For 18 point defects in crystals that contain ruthenium, the outward shift of the neighbours and defect formation energy listed in the table are results of calculations carried out with the unnamed plane-wave code at the PBEsol level.

| crystal | crystal structure | defect | mean outward shift of neighbours (Å) | defect formation energy (eV) |
|---|---|---|---|---|
| Al6CoNiRu4 | Cmmm | Al vacancy (8-fold site), cell of 35 atoms | -0.1 | 4.285 |
| Co7RuSi8 | R3 | Co vacancy (site 2 of 3), cell of 31 atoms | 0.0 | 1.560 |
| LiIn2Ru | Heusler | Ru vacancy, cell of 31 atoms | 0.0 | -0.190 |
| Ti2TaNbRu4 | P4/mmm | Ti-on-Nb antisite, cell of 32 atoms | 0.0 | -1.287 |
| Nb7Ru | I4/mmm | Nb vacancy (site 1 of 3), cell of 31 atoms | 0.0 | 2.564 |
| RuWO4 | P-42_1m | W vacancy, cell of 23 atoms | 0.2 | 4.503 |
| Sr2NbRuO6 | I4/m | O vacancy (6-fold site), cell of 29 atoms | -0.1 | 4.915 |
| Ru2WN3 | P3m1 | Ru vacancy (site 1 of 4), cell of 47 atoms | -0.2 | 1.425 |
| ZrRu | CsCl type | Zr-on-Ru antisite, cell of 32 atoms | 0.1 | 0.976 |
| Nb3Ru | P4/mmm | Nb vacancy (next to 4 Nb and 4 Ru), cell of 31 atoms | 0.0 | 3.424 |
| RuWN | P4/nmm | Ru vacancy, cell of 23 atoms | -0.1 | 1.946 |
| RuO2 | rutile | O vacancy, cell of 23 atoms | 0.0 | 2.209 |
| LiRuBi2O6 | P2_1/c | Bi-on-Li antisite, cell of 40 atoms | 0.1 | 2.796 |
| YAlRu3Si | P-6m2 | Ru-on-Al antisite, cell of 36 atoms | 0.0 | 1.986 |
| RuP4 | P-1 | P vacancy (site 2 of 6), cell of 29 atoms | 0.0 | 3.294 |
| Mg2Ga3Ru | R-3m | Ga-on-Ru antisite, cell of 24 atoms | 0.0 | 1.876 |
| LuRu3C | Cmmm | Lu-on-Ru antisite (site 1 of 2), +2.4% biaxial strain in the (110) plane, cell of 30 atoms | 0.2 | 0.169 |
| BaSrRu2O6 | Amm2 | O vacancy (site 3 of 4), cell of 29 atoms | 0.0 | 3.551 |

The defect formation energy spans the range from -1.287 eV for the Ti-on-Nb antisite in Ti2TaNbRu4 to 4.915 eV for the O vacancy in Sr2NbRuO6. Across the table, the outward shift of the neighbours and the defect formation energy appear largely unrelated. Averaged over the 5 crystals that contain oxygen, the defect formation energy is 3.595 eV, while the other crystals average 1.694 eV. All defects considered here are neutral, with energies given for atoms exchanged with the pure elements.